### Calculated density, formation energy, elastic constant C11 and elastic constant C12 of crystals that contain tin

Unnamed-code calculations with PBEsol gave the density, formation energy, elastic constant C11 and elastic constant C12 of the 10 crystals that contain tin in the table.

```
crystal       structure  density (g/cm³)  formation energy (eV/atom)  C11 (GPa)  C12 (GPa)
ThNiSn     half-Heusler             9.91                       -0.70     233.59       47.6
LiZnAuSn          F-43m             9.39                       -0.27      76.55       79.0
HfSnO4          P-42_1m             8.08                       -2.59     253.21      177.6
SnPb7              P3m1             8.06                        0.30      43.73       25.4
V6SnSb             Pm-3             7.78                       -0.19     317.74      117.9
Cu2GeSnO6            R3             6.67                       -1.16     301.74      169.7
CaSn3Se3S         Pm-3m             5.41                       -0.85     139.64       14.8
Si3Sn5            P-43m             4.89                        0.13      85.51       39.4
Si5SnC6            P3m1             4.09                       -0.01     428.33      106.1
Si14SnC           P-42m             2.83                        0.10     157.38       67.9
```

Si5SnC6 has the highest elastic constant C11 in the table (428.33 GPa), and SnPb7 has the lowest elastic constant C11 (43.73 GPa). On the whole, the elastic constant C11 is higher for crystals whose elastic constant C12 is higher. An exception: HfSnO4 has a higher elastic constant C12 than Si5SnC6 (177.6 GPa against 106.1 GPa), yet its elastic constant C11 is lower (253.21 GPa against 428.33 GPa). Compared with ThNiSn, LiZnAuSn too combines a higher elastic constant C12 (79.0 GPa against 47.6 GPa) with a lower elastic constant C11 (76.55 GPa against 233.59 GPa).